## Computed maximum shift of a host atom and defect formation energy of aluminium vacancies in crystals that contain molybdenum

We report the maximum shift of a host atom and defect formation energy of 10 aluminium vacancies in crystals that contain molybdenum. Each value was calculated with PET-OMAD-S, as implemented in UPET 0.3.1.

| crystal | crystal structure | defect | max. shift of a host atom (Å) | defect formation energy (eV) |
|---|---|---|---|---|
| AlMoB | Cmcm | Al vacancy, cell of 29 atoms | 0.206 | 1.31 |
| Al5Mo | R-3c | Al vacancy (next to 9 Al and 3 Mo), cell of 47 atoms | 0.118 | 1.41 |
| Al10WMo | P312 | Al vacancy (site 2 of 5), cell of 35 atoms | 0.098 | 1.53 |
| TaNbAl12Mo2 | Pmmm | Al vacancy (site 3 of 6), cell of 31 atoms | 0.133 | 1.54 |
| Ti2Al12WMo | I4/mmm | Al vacancy (next to 8 Al and 4 Ti), cell of 31 atoms | 0.032 | 1.83 |
| Ti2AlMo | Heusler | Al vacancy, cell of 31 atoms | 0.076 | 2.84 |
| AlMo3 | Pm-3n | Al vacancy, cell of 31 atoms | 0.032 | 3.16 |
| Al2Mo | P4/mmm | Al vacancy, +0.75% biaxial strain in the (001) plane, cell of 47 atoms | 0.056 | 3.62 |
| AlGaMo6 | Pm-3 | Al vacancy, cell of 31 atoms | 0.033 | 4.00 |
| AlPtMo6 | Pm-3 | Al vacancy, cell of 31 atoms | 0.029 | 4.03 |

The maximum shift of a host atom mostly decreases as the defect formation energy increases. The trend does not hold for the Al vacancy in Al2Mo and the Al vacancy in Ti2Al12WMo. Although the defect formation energy of the Al vacancy in Al2Mo is higher (3.62 eV compared with 1.83 eV), its maximum shift of a host atom is larger, at 0.056 Å against 0.032 Å. Values of the maximum shift of a host atom lie between 0.029 Å, for the Al vacancy in AlPtMo6, and 0.206 Å, for the Al vacancy in AlMoB.

The defects carry no charge, and their energies assume exchange of atoms with the pure elements.